**Effective electron masses of crystals of three elements**

This table gives calculated effective electron masses of 10 crystals of three elements. The calculations were done with LDA in FLEUR. The crystal structures had been relaxed with PBE+D3(BJ) before these calculations. The mean atomic mass is not a calculated result. It follows from the chemical formula.

```
crystal  structure  electron mass (mₑ)  mean atomic mass (u)
AlInO3         R3m                 0.2                  38.0
NaInCl4       P3m1                 0.2                  46.6
WMoTe4       P-6m2                 0.4                 131.7
MoTeS          R3m                 0.5                  85.2
Au2BrCl      I-4m2                 0.2                 127.3
CuBiCl4       C2/m                 0.6                  69.1
CdHgI4       P-4m2                 0.2                 136.8
Ge2CO2       I-4m2                 0.3                  37.9
Hf3PtS8       P2/m                 0.7                  82.3
MgZnCl4       P2/m                 0.4                  38.6
```

For AlInO3 the mean atomic mass is 38.0 u, for MgZnCl4 it is 38.6 u, almost the same. The effective electron mass, by contrast, is 0.2 mₑ for AlInO3 and 0.4 mₑ for MgZnCl4. Across these crystals, the effective electron mass varies without a clear dependence on the mean atomic mass.